### Maximum shift of a host atom and outward shift of the neighbours for a set of point defects in crystals that contain antimony

Below are the maximum shift of a host atom and outward shift of the neighbours of 13 point defects in crystals that contain antimony. They come from r2SCAN calculations in the unnamed code.

| crystal | crystal structure | defect | max. shift of a host atom (Å) | mean outward shift of neighbours (Å) |
|---|---|---|---|---|
| Al3In4Sb7 | Cm | Sb vacancy (site 3 of 7), cell of 41 atoms | 3.0 | -0.662 |
| Sr3Zn4Sb4 | Immm | Sb vacancy (6-fold site), cell of 32 atoms | 2.1 | -0.777 |
| In5Sb2P3 | R3m | P vacancy (site 3 of 3), cell of 29 atoms | 0.5 | -0.181 |
| ZnSnSbAs | R3m | Sb vacancy, cell of 27 atoms | 0.4 | -0.215 |
| La2CdNiSb4 | P-4m2 | Ni-on-Sb antisite (site 2 of 3), cell of 32 atoms | 0.3 | -0.151 |
| In3SbAsP | Imm2 | In vacancy (next to 2 As and 2 P), cell of 29 atoms | 0.3 | -0.205 |
| Al3Ga2Sb3P2 | R3m | Ga vacancy (site 1 of 2), cell of 39 atoms | 0.3 | -0.211 |
| Mg6GaSb | Pmm2 | Mg vacancy (site 4 of 4), cell of 31 atoms | 0.3 | -0.055 |
| GaSb | zinc blende | Sb-on-Ga antisite, cell of 32 atoms | 0.2 | 0.250 |
| Cu3SbSe4 | I-42m | Cu-on-Sb antisite, cell of 32 atoms | 0.2 | -0.209 |
| AlIn4Sb2P3 | R3m | Al-on-In antisite (site 2 of 4), cell of 30 atoms | 0.2 | -0.140 |
| In6SbAsP4 | C222 | In vacancy (next to 4 P), cell of 23 atoms | 0.1 | -0.078 |
| SrZnSbF | P4/nmm | F vacancy, cell of 31 atoms | 0.1 | 0.088 |

In most cases, a larger maximum shift of a host atom goes with a smaller outward shift of the neighbours. The Mg vacancy in Mg6GaSb and the Cu-on-Sb antisite in Cu3SbSe4 go against this trend. The maximum shift of a host atom of the Mg vacancy in Mg6GaSb is larger (0.3 Å against 0.2 Å). Yet its outward shift of the neighbours is larger: -0.055 Å against -0.209 Å. Likewise, the P vacancy in In5Sb2P3 has a larger maximum shift of a host atom than the Ga vacancy in Al3Ga2Sb3P2 (0.5 Å vs. 0.3 Å) but a larger outward shift of the neighbours (-0.181 Å vs. -0.211 Å). The mean outward shift of the neighbours is -0.005 Å among the 3 crystals that contain gallium and -0.253 Å among the remaining ones.